**Crystals of space group P-3m1: density and lattice parameter a**

The table lists the density and lattice parameter a of 7 crystals of space group P-3m1, calculated with Tersoff in LAMMPS. Unlike the other columns, the mean atomic mass follows directly from the formula.

```
crystal,density (g/cm³),a (Å),mean atomic mass (u)
SiGe5,4.886,3.9727,65.2
SiGe3,4.655,3.9591,61.5
SiGe,3.929,3.9189,50.4
Si2Ge,3.419,3.8921,42.9
Si5Ge,2.885,3.8679,35.5
Si2C,2.952,3.2510,22.7
SiC2,3.073,2.9952,17.4
```

Without exception, ranking the crystals by the mean atomic mass gives the same sequence as ranking them by the lattice parameter a. The largest lattice parameter a in the table belongs to SiGe5, at 3.9727 Å. The smallest lattice parameter a belongs to SiC2, at 2.9952 Å.